This table gives the elastic constant C11, elastic constant C12 and mean nearest-neighbour distance of 8 crystals of space group P4/mmm that contain silicon, as obtained from MACE-MPA-0 calculations carried out in MACE 0.3.16.

```
crystal    C11 (GPa)  C12 (GPa)  mean nearest-neighbour distance (Å)
Mn2Si5        229.29       91.6                                 2.36
Ca2TiSiO6     386.01      101.7                                 1.98
ZrHfSiGe      185.51      121.9                                 2.70
ZrTaSi2       230.48      148.5                                 2.61
HfNiSi2       206.64      154.9                                 2.68
ZrHfSiB       242.04      170.0                                 2.56
Co5Si3Ge2     264.44      185.2                                 2.40
NiMoSi2       301.64      246.8                                 2.55
```

Looking down the table, one sees that the mean nearest-neighbour distance mostly runs opposite to the elastic constant C11: crystals with a higher elastic constant C11 usually have a smaller mean nearest-neighbour distance. A comparison of ZrHfSiB with Mn2Si5 runs against this tendency: ZrHfSiB has a higher elastic constant C11 (242.04 GPa against 229.29 GPa), and yet its mean nearest-neighbour distance, 2.56 Å, is larger than the 2.36 Å of Mn2Si5. The mean nearest-neighbour distance is largest for ZrHfSiGe (2.70 Å) and smallest for Ca2TiSiO6 (1.98 Å).